# Crystals of space group Pm that contain selenium: calculated density, band gap and mean nearest-neighbour distance

Calculated values only: density, band gap and mean nearest-neighbour distance of 14 crystals of space group Pm that contain selenium, obtained with the unnamed code at the r2SCAN level. No calculation lies behind the mean atomic mass. It is fixed by the composition in the formula.

| crystal | density (g/cm³) | band gap (eV) | mean atomic mass (u) | mean nearest-neighbour distance (Å) |
|---|---|---|---|---|
| KNaH2SeS | 2.16 | 3.20 | 29.2 | 1.8941 |
| Mg4Te3Se | 3.65 | 2.71 | 69.9 | 2.6910 |
| Zn4Te3Se | 5.55 | 1.33 | 90.4 | 2.5543 |
| Li2SeC2SN2 | 1.68 | 4.50 | 22.1 | 1.4951 |
| Sb4Te4SeS | 5.64 | 0.55 | 110.8 | 2.7869 |
| Cu2SeC2SN2 | 3.31 | 2.29 | 36.3 | 1.4885 |
| Fe2TeSe3 | 7.46 | 0.49 | 79.4 | 2.3956 |
| Mg2ZnCdSe4 | 4.33 | 2.15 | 67.8 | 2.5254 |
| BaCdSeO | 5.94 | 0.74 | 86.2 | 2.4211 |
| MgZn3Se4 | 4.71 | 2.11 | 67.0 | 2.4647 |
| CuPb3Te2Se2 | 7.40 | 0.00 | 137.3 | 2.7508 |
| MnPb3Te2Se2 | 7.15 | 0.76 | 136.2 | 2.8631 |
| Li2YSbTe3Se | 5.13 | 1.13 | 85.8 | 2.8199 |
| Al4SeS3 | 2.44 | 2.03 | 35.4 | 2.3176 |

At 4.50 eV, the band gap of Li2SeC2SN2 is the largest in the set, while CuPb3Te2Se2 sits at the bottom with 0.00 eV. Sorting by density puts the crystals roughly, but not strictly, in order of falling band gap. Compare Mg4Te3Se with Al4SeS3. The density of Mg4Te3Se is 3.65 g/cm³, that of Al4SeS3 2.44 g/cm³, and yet the band gap of Mg4Te3Se (2.71 eV) is larger than that of Al4SeS3 (2.03 eV). Mean band gap: 1.00 eV for the 7 crystals that contain tellurium, 2.43 eV for all others.